# Crystals of space group C2/m compared by effective electron mass, formation energy and density

PBEsol calculations in the unnamed plane-wave code gave the effective electron mass, formation energy and density listed here for 8 crystals of space group C2/m.

| crystal | electron mass (mₑ) | formation energy (eV/atom) | density (g/cm³) |
|---|---|---|---|
| BaW2S6 | 0.522 | −0.8812 | 5.297 |
| MgAs2O6 | 0.424 | −1.5151 | 3.999 |
| YIn2Cu3O6 | 0.623 | −1.5513 | 5.920 |
| La2GaAg3O6 | 0.635 | −1.8033 | 6.498 |
| YS2 | 0.397 | −1.8221 | 3.826 |
| Li2GaInO4 | 0.356 | −1.8869 | 5.483 |
| Y2ScAg3O6 | 0.601 | −2.3018 | 5.834 |
| ScZn2Al2InO8 | 0.301 | −2.4226 | 5.172 |

At the extremes of effective electron mass stand La2GaAg3O6 with 0.635 mₑ and ScZn2Al2InO8 with 0.301 mₑ. Broadly, effective electron mass and density rise together, so a larger effective electron mass usually means a higher density. The trend fails for MgAs2O6 against Li2GaInO4. With the larger effective electron mass (0.424 mₑ against 0.356 mₑ), MgAs2O6 has the lower density (3.999 g/cm³ against 5.483 g/cm³).